# Young's modulus and minimum optical phonon frequency of crystals that contain aluminium

This table covers 7 crystals that contain aluminium. For each, the Young's modulus and minimum optical phonon frequency were computed with MACE-MPA-0. MACE 0.3.16 was used.

| crystal | Young's modulus (GPa) | min. optical phonon at Γ (cm⁻¹) |
|---|---|---|
| Mg2Al3GaO8 (C2/m) | 273.27 | 158.90 |
| Sc2AlIn2N5 (C2/m) | 270.71 | 95.06 |
| Al3Cu2AgO6 (C2/m) | 190.52 | 78.50 |
| Al3As2P (Imm2) | 101.99 | 103.39 |
| TaAl12 (Im-3) | 101.63 | 126.14 |
| AlHgNO (Pmma) | 82.20 | 45.06 |
| AlIn5Pd3 (P3m1) | 57.88 | 39.68 |

At the top of the range in Young's modulus stands Mg2Al3GaO8, with 273.27 GPa. At the bottom stands AlIn5Pd3, with 57.88 GPa. On the whole, the minimum optical phonon frequency is higher in crystals whose Young's modulus is higher. The trend is not without exceptions. Sc2AlIn2N5 is an exception. Its Young's modulus is higher than that of TaAl12 (270.71 GPa against 101.63 GPa). Yet its minimum optical phonon frequency, 95.06 cm⁻¹, is lower than that of TaAl12, 126.14 cm⁻¹. Mg2Al3GaO8 and Sc2AlIn2N5 have nearly the same Young's modulus: 273.27 GPa and 270.71 GPa. Their minimum optical phonon frequency differs clearly, 158.90 cm⁻¹ against 95.06 cm⁻¹.